## Crystals of four elements, calculated band gaps

The following table contains calculated band gaps for 11 crystals of four elements. The calculations used HSE06@PBE as implemented in GPAW. Structural relaxation preceded these calculations and was performed with PBEsol. The mean atomic mass is determined by the formula and requires no calculation.

| crystal | structure | band gap (eV) | mean atomic mass (u) |
|---|---|---|---|
| MgHf2ZnO6 | R3 | 6.3 | 54.3 |
| Ca2MgC3N6 | C2/m | 4.9 | 18.7 |
| Mg6WSeO12 | R-3 | 4.6 | 30.0 |
| SrLa2SnO6 | P2_1/c | 3.4 | 58.0 |
| Cs2SnBr3Cl3 | Fmm2 | 2.8 | 81.2 |
| AlAgSeS | P-4 | 2.7 | 61.5 |
| ZrHfGe2O6 | Pmm2 | 2.4 | 51.1 |
| Rb4PdPtC4 | P-3m1 | 2.3 | 69.1 |
| LiCd5O3F5 | R3m | 2.3 | 50.9 |
| Cs2Al2Br3Cl3 | Fmm2 | 2.0 | 66.6 |
| Al5InAs3P3 | Cm | 1.9 | 47.3 |

The band gap ranges from 1.9 eV for Al5InAs3P3 to 6.3 eV for MgHf2ZnO6. In this table the band gap and the mean atomic mass show no clear relation. For the 3 crystals that contain magnesium, the band gap averages 5.3 eV. The remaining crystals average 2.5 eV.